Here we list volumes per atom for 8 crystals that contain tellurium. The calculations used LDA and were run in VASP 6.6.1. The mean atomic mass is given by the formula of each crystal. It is not a result of the calculations.

| crystal | structure | mean atomic mass (u) | volume per atom (Å³) |
|---|---|---|---|
| NaTeO3 | cubic perovskite | 39.7 | 12.76 |
| SiTe | P6/mmm | 77.8 | 23.00 |
| RbTeO3 | cubic perovskite | 52.2 | 13.58 |
| KTeO3 | cubic perovskite | 42.9 | 13.16 |
| LiLaTe3 | cubic perovskite | 105.7 | 25.94 |
| NbTe | zinc blende | 110.3 | 29.24 |
| NaTiTe3 | cubic perovskite | 90.7 | 29.72 |
| LiTeO3 | cubic perovskite | 36.5 | 12.64 |

The table shows a trend. Where the volume per atom is larger, the mean atomic mass is mostly higher. One exception is NaTiTe3. It has a larger volume per atom than LiLaTe3 (29.72 Å³ against 25.94 Å³), but its mean atomic mass is lower (90.7 u against 105.7 u). In the series LiTeO3 12.64 Å³, NaTeO3 12.76 Å³, KTeO3 13.16 Å³, RbTeO3 13.58 Å³, one element moves down its group. The volume per atom rises at each step. NaTiTe3 has the largest volume per atom in the table, 29.72 Å³. LiTeO3 has the smallest volume per atom, 12.64 Å³.